# Crystals of space group C222 that contain aluminium: band gap, volume per atom and maximum zone-centre phonon frequency without LO shift

The table lists band gap, volume per atom and maximum zone-centre phonon frequency without LO shift for 8 crystals of space group C222 that contain aluminium. All values were calculated with PBEsol in the unnamed plane-wave code.

| crystal | band gap (eV) | volume per atom (Å³) | max. phonon at Γ, no LO shift (cm⁻¹) |
|---|---|---|---|
| AlGa5P6 | 1.5 | 20.17 | 441.46 |
| Al5InP6 | 1.5 | 21.18 | 442.29 |
| Al5InSb6 | 1.1 | 29.99 | 327.46 |
| AlGa2In3P6 | 1.2 | 22.68 | 415.17 |
| AlGa2In3Sb6 | 0.0 | 31.62 | 296.37 |
| V2Zn5Al | 0.0 | 14.16 | 295.40 |
| GaAlSb2 | 0.0 | 22.86 | 256.76 |
| Al5InAs6 | 1.4 | 23.62 | 375.43 |

A higher maximum zone-centre phonon frequency without LO shift mostly goes with a larger band gap here. Against this trend, the band gap of AlGa2In3P6 (1.2 eV) is smaller than that of Al5InAs6 (1.4 eV), even though the maximum zone-centre phonon frequency without LO shift of AlGa2In3P6 (415.17 cm⁻¹) is higher than that of Al5InAs6 (375.43 cm⁻¹). Averaged over the 3 crystals that contain phosphorus, the band gap is 1.4 eV. Over the remaining crystals it is 0.5 eV.

Calculated band gaps at the PBEsol level are usually lower than measured ones.